Tabulated are calculated elastic constant C13, Young's modulus and effective electron mass (PBEsol, VASP 6.6.1) for 11 crystals of space group I-4m2.

\begin{tabular}{lrrr}
\hline
crystal & C13 (GPa) & Young's modulus (GPa) & electron mass (mₑ) \\
\hline
Cd3SeS2 & 52.32 & 45.7 & 0.1 \\
Mg3Hg2S5 & 52.64 & 46.5 & 0.2 \\
Be2Cd3TeS4 & 56.53 & 50.7 & 0.2 \\
Al2AgAsSe2 & 53.98 & 60.8 & 0.1 \\
Zn3Te2S & 46.05 & 68.6 & 0.1 \\
Al2InAs2P & 55.45 & 91.9 & 0.1 \\
YGa2N3 & 126.13 & 95.8 & 0.2 \\
Be4CdSe3S2 & 58.39 & 105.5 & 0.3 \\
HfCdAs2O8 & 118.24 & 163.5 & 0.4 \\
YTaSi2O8 & 137.98 & 257.3 & 1.9 \\
Si4SnC5 & 129.87 & 369.7 & 0.3 \\
\hline
\end{tabular}

YTaSi2O8 has the highest elastic constant C13 (137.98 GPa), Zn3Te2S the lowest (46.05 GPa). Where the elastic constant C13 is higher, the Young's modulus is usually higher too. Mg3Hg2S5 and Zn3Te2S run against this trend. The elastic constant C13 of Mg3Hg2S5 is higher (52.64 GPa against 46.05 GPa), but its Young's modulus is lower (46.5 GPa against 68.6 GPa). Crystals that contain sulfur (5 in total) average 53.19 GPa in elastic constant C13, the others 103.61 GPa.